Elastic constant C44, elastic constant C11 and elastic constant C12, crystals that contain tin

Listed below are 17 crystals that contain tin. Their elastic constant C44, elastic constant C11 and elastic constant C12 were calculated in UPET with PET-OMat-S.

| crystal | structure | C44 (GPa) | C11 (GPa) | C12 (GPa) |
|---|---|---|---|---|
| ZnSnN2 | P-4m2 | 94 | 258.39 | 49.16 |
| MgSnO3 | R-3 | 65 | 270.10 | 112.62 |
| Co5AuSn6 | P-3m1 | 61 | 121.12 | 64.63 |
| Hf4Sn3 | P6/mmm | 43 | 155.95 | 86.25 |
| SnPb2S3 | P-3m1 | 42 | 88.18 | 30.70 |
| GeSn4Te5 | R-3m | 39 | 66.25 | 18.21 |
| SnSiO4 | F-43m | 35 | 120.35 | 98.63 |
| SiSn | P-6m2 | 29 | 102.75 | 33.61 |
| Cu2AuSn | P-6m2 | 27 | 99.11 | 100.61 |
| Ge7Sn5 | R3 | 25 | 90.93 | 30.20 |
| Si3Ge2Sn5 | R3m | 24 | 75.69 | 25.85 |
| GeSnTeSe | P4/mmm | 13 | 75.20 | 51.25 |
| Sn4Te2SeS | P4/mmm | 10 | 120.47 | 14.65 |
| Sn4Te3Se | P4/mmm | 10 | 64.88 | 44.46 |
| KSnF3 | cubic perovskite | 8 | 84.15 | 21.85 |
| Au3Sn2Sb4 | P-3m1 | 7 | 80.27 | 73.21 |
| Cs2SnPbI6 | P4/m | 4 | 19.19 | 12.67 |

On the whole, the higher the elastic constant C11, the higher the elastic constant C44. Against the trend, Sn4Te2SeS has a higher elastic constant C11 than GeSn4Te5, 120.47 GPa against 66.25 GPa, while its elastic constant C44 of 10 GPa is lower than the 39 GPa of GeSn4Te5.

The elastic constant C11 of Co5AuSn6 (121.12 GPa) is close to that of Sn4Te2SeS (120.47 GPa), while their elastic constant C44 differs clearly, 61 GPa against 10 GPa. The highest elastic constant C44 belongs to ZnSnN2 at 94 GPa, the lowest elastic constant C44 to Cs2SnPbI6 at 4 GPa.